The table below lists the maximum atomic spin moment, band gap on the k-point mesh, volume per atom and formation energy of 7 crystals that contain lithium, calculated with PBE+U in VASP. A gap below 0.1 eV counts as zero.

\begin{tabular}{lrrrrr}
\hline
crystal & structure & max. spin moment of an atom (μB) & gap on the k-point mesh (eV) & volume per atom (Å³) & formation energy (eV/atom) \\
\hline
Li12EuZn & Fm-3c & 6.78 & 0.0 & 21.99 & -0.014 \\
LiVSbO4 & P4\_322 & 1.02 & 1.0 & 13.10 & -2.066 \\
Li4FeF7 & F-43m & 4.45 & 4.2 & 12.31 & -3.035 \\
Na3Li3MnO4 & P6\_3mc & 4.47 & 1.8 & 11.66 & -1.701 \\
Li2MnSiO4 & Pmn2\_1 & 4.59 & 3.4 & 10.88 & -2.702 \\
LiVSi2O6 & C2/c & 1.89 & 2.4 & 10.83 & -2.981 \\
Li3V3ZnO8 & C2/m & 1.45 & 0.2 & 9.90 & -2.296 \\
\hline
\end{tabular}

There is a general trend for the band gap on the k-point mesh to fall as the formation energy rises, although it does not hold for every crystal. Na3Li3MnO4 goes against the trend when set beside Li3V3ZnO8. Its formation energy is higher, -1.701 eV/atom against -2.296 eV/atom, while its band gap on the k-point mesh is larger, 1.8 eV against 0.2 eV. The band gap on the k-point mesh ranges from 0.0 eV for Li12EuZn to 4.2 eV for Li4FeF7.